Crystals that contain oxygen: formation energy, electronic permittivity and effective electron mass

We calculated the formation energy, electronic permittivity and effective electron mass of 6 crystals that contain oxygen. The method was PBE, and the program was VASP 6.6.1.

```
crystal    structure  formation energy (eV/atom)  electronic relative permittivity  electron mass (mₑ)
CsAg3O2        P-3m1                       −0.45                             4.075               1.276
GeC2O6          C222                       −0.91                             3.189               0.727
Si2CO6            C2                       −2.12                             2.742               0.531
Ba4SnPbO8       Cmmm                       −2.19                             4.748               0.457
Mg4NbAlO8        I-4                       −2.71                             3.123               0.434
Sr2ZrTiO6       Amm2                       −3.20                             5.246               0.689
```

The formation energy of CsAg3O2 is the highest in this set, at −0.45 eV/atom. At the other end, Sr2ZrTiO6 has a formation energy of −3.20 eV/atom. Sorting by formation energy roughly sorts the crystals by effective electron mass as well. Where the formation energy is higher, the effective electron mass is usually larger. Ba4SnPbO8 and Sr2ZrTiO6 run against this trend. Ba4SnPbO8 has the higher formation energy (−2.19 eV/atom against −3.20 eV/atom). Yet its effective electron mass is smaller, at 0.457 mₑ against 0.689 mₑ.